I calculated the density of states near the Fermi level, density and lattice parameter a for 6 crystals of space group F-43m with PBEsol, using GPAW, and list the results below.

| crystal | DOS within 0.2 eV of the Fermi level (states/eV per atom) | density (g/cm³) | a (Å) |
|---|---|---|---|
| Li2GaPt | 0.34 | 8.5 | 6.0162 |
| Li2AlPt | 0.34 | 7.2 | 6.0195 |
| Li2InPt | 0.35 | 8.6 | 6.2983 |
| Zn4GaRe | 0.63 | 10.4 | 6.9189 |
| TaNbV4 | 1.54 | 9.0 | 7.0714 |
| Mg4GaRe | 0.94 | 5.5 | 7.5425 |

I see a general tendency for density of states near the Fermi level and lattice parameter a to increase together. TaNbV4 and Mg4GaRe go against this: TaNbV4 has the higher density of states near the Fermi level of the two (1.54 states/eV per atom against 0.94 states/eV per atom), yet its lattice parameter a is smaller (7.0714 Å against 7.5425 Å). Mean density of states near the Fermi level: 0.34 states/eV per atom for the 3 crystals that contain lithium, 1.04 states/eV per atom for the rest.